## Computed minimum optical phonon frequency, longitudinal speed of sound and shear modulus of crystals that contain niobium

This file holds minimum optical phonon frequency, longitudinal speed of sound and shear modulus for 7 crystals that contain niobium. The values come from MACE-MPA-0 calculations run in MACE. Unlike the other values, the mean atomic mass does not come from the calculations. It is fixed by the formula.

\begin{tabular}{lrrrrr}
\hline
crystal & structure & min. optical phonon at Γ (cm⁻¹) & mean atomic mass (u) & longitudinal speed of sound (km/s) & shear modulus (GPa) \\
\hline
YNbMn2O6 & Cc & 79.0 & 39 & 5.4 & 24 \\
Sc2TaNbO8 & Immm & -90.4 & 41 & 7.3 & 86 \\
TaNb3N4 & Pmm2 & 90.2 & 64 & 7.5 & 152 \\
NbGaPb2O6 & P4/mmm & -131.1 & 67 & 5.5 & 73 \\
ZrHfNbN3 & P2\_1/m & 90.3 & 67 & 6.6 & 113 \\
TiNbMo2N4 & P3m1 & 94.1 & 49 & 8.8 & 179 \\
TiNbC2 & P4/mmm & 212.1 & 41 & 9.4 & 197 \\
\hline
\end{tabular}

Sorting by shear modulus roughly sorts by longitudinal speed of sound too. Crystals with a higher shear modulus mostly have a higher longitudinal speed of sound. One exception is ZrHfNbN3. It has a higher shear modulus than Sc2TaNbO8 (113 GPa against 86 GPa), but its longitudinal speed of sound is lower (6.6 km/s against 7.3 km/s). Of the crystals listed, 3 contain oxygen. On average their shear modulus is 61 GPa. The other crystals average 160 GPa. Negative entries in the phonon table mark imaginary frequencies. A structure with an imaginary frequency is not stable in the form given here.